## Band gap and energy above the bulk for a set of sheets that contain gallium

The following table gathers calculated band gap and energy above the bulk for 15 sheets that contain gallium. The calculations were performed in CP2K at the LDA level.

```json
[
  {"crystal": "GaSb3Te2Se4", "form": "2 layers", "band gap (eV)": 0.00, "energy above the bulk (J/m²)": 0.28},
  {"crystal": "GaTlSeS", "form": "4 layers", "band gap (eV)": 0.00, "energy above the bulk (J/m²)": 0.20},
  {"crystal": "Ga3Te2Se", "form": "2 layers", "band gap (eV)": 1.26, "energy above the bulk (J/m²)": 0.18},
  {"crystal": "GaB3AsN3", "form": "single layer", "band gap (eV)": 0.56, "energy above the bulk (J/m²)": 0.24},
  {"crystal": "GaInS2", "form": "3 layers", "band gap (eV)": 1.01, "energy above the bulk (J/m²)": 0.20},
  {"crystal": "Ga2TeSe", "form": "4 layers", "band gap (eV)": 0.38, "energy above the bulk (J/m²)": 0.19},
  {"crystal": "GaInSe2", "form": "4 layers", "band gap (eV)": 0.55, "energy above the bulk (J/m²)": 0.16},
  {"crystal": "GaCuI4", "form": "3 layers", "band gap (eV)": 0.00, "energy above the bulk (J/m²)": 0.15},
  {"crystal": "ScGaS3", "form": "single layer", "band gap (eV)": 0.98, "energy above the bulk (J/m²)": 0.33},
  {"crystal": "Ga5InTe6", "form": "single layer", "band gap (eV)": 1.50, "energy above the bulk (J/m²)": 0.16},
  {"crystal": "Ga2SeS", "form": "3 layers", "band gap (eV)": 1.32, "energy above the bulk (J/m²)": 0.16},
  {"crystal": "GaS", "form": "2 layers", "band gap (eV)": 1.94, "energy above the bulk (J/m²)": 0.17},
  {"crystal": "Ga4Se3S", "form": "2 layers", "band gap (eV)": 1.59, "energy above the bulk (J/m²)": 0.15},
  {"crystal": "GaTlGe2Te2", "form": "single layer", "band gap (eV)": 0.00, "energy above the bulk (J/m²)": 0.18},
  {"crystal": "GaTe", "form": "3 layers", "band gap (eV)": 0.49, "energy above the bulk (J/m²)": 0.15}
]
```

No evident connection between the band gap and the energy above the bulk emerges from these values.